The values of density and longitudinal speed of sound in the table come from PET-OMat-S calculations in UPET on 8 crystals of space group P4/mmm.

```
crystal   density (g/cm³)  longitudinal speed of sound (km/s)
TaVIr2               17.1                               4.970
TaMo2                12.5                               5.249
Ga3Co2Ir             11.2                               4.938
Fe6PtGe              10.0                               4.444
MgHf2IN3              8.6                               4.741
GaInSbN               7.0                               4.077
Al3NiAg2              6.5                               4.573
Cr5AlSi4              5.3                               5.742
```

We find no clear link between the longitudinal speed of sound and the density in this set. The density ranges from 5.3 g/cm³ for Cr5AlSi4 to 17.1 g/cm³ for TaVIr2. Despite a similar longitudinal speed of sound, 4.970 km/s for TaVIr2 and 4.938 km/s for Ga3Co2Ir, the two differ clearly in the density: 17.1 g/cm³ against 11.2 g/cm³.